Below are 17 crystals that contain oxygen with their band gap and density, calculated with PBEsol using VASP. The mean atomic mass comes straight from the formula, not from the calculations.

```
crystal	band gap (eV)	mean atomic mass (u)	density (g/cm³)
InFeBi2O6 (R3)	0.74	68.46	8.508
ScGaBi2O6 (R3)	3.00	62.86	8.181
BaFe2PbO6 (P4/mmm)	0.00	55.22	7.981
HfZn4SnO8 (F-43m)	0.98	49.05	7.050
Zr2TiN2O (I4/mmm)	0.00	45.72	6.827
NaTaO3 (cubic perovskite)	2.23	50.39	6.791
BaMnWSiO6 (F-43m)	0.00	50.02	6.673
CaHfO3 (P4mm)	3.63	53.31	6.513
La4HfTi3O14 (R-3m)	3.00	50.08	6.415
ScAl5Ag6O12 (P-31m)	1.61	42.46	6.210
K2NbBiO6 (P4/mmm)	0.00	47.61	5.791
SnTe2O6 (P2_1/c)	3.81	52.21	4.989
SrCaScGeO6 (F-43m)	0.00	34.13	4.733
Y3MnO6 (P-62m)	0.00	41.77	4.174
Li4SnO4 (Cmcm)	2.72	23.39	3.700
NaLi3VInO6 (P1)	2.73	25.46	3.470
SiO2 (I4/mmm)	5.46	20.03	1.883
```

Of all entries, InFeBi2O6 has the highest density (8.508 g/cm³) and SiO2 the lowest density (1.883 g/cm³). Ordering the crystals by rising mean atomic mass puts them roughly in order of rising density too. The tendency does not hold for SnTe2O6 and Zr2TiN2O. With 52.21 u, SnTe2O6 has a higher mean atomic mass than Zr2TiN2O (45.72 u), while its density, 4.989 g/cm³, is lower than that of Zr2TiN2O (6.827 g/cm³). Why is SnTe2O6 less dense than Zr2TiN2O when its atoms are heavier? Each atom in SnTe2O6 occupies 17.38 Å³, against 11.12 Å³ in Zr2TiN2O, and that outweighs the extra mass. CaHfO3 and HfZn4SnO8 break the pattern too. With 53.31 u, CaHfO3 has the higher mean atomic mass of the two, while HfZn4SnO8 has 49.05 u. Even so, CaHfO3 has the lower density: 6.513 g/cm³, compared with 7.050 g/cm³ for HfZn4SnO8. CaHfO3 is the less dense of the two although its atoms are heavier. The reason is that they take up more room, 13.59 Å³ per atom against 11.55 Å³ for HfZn4SnO8.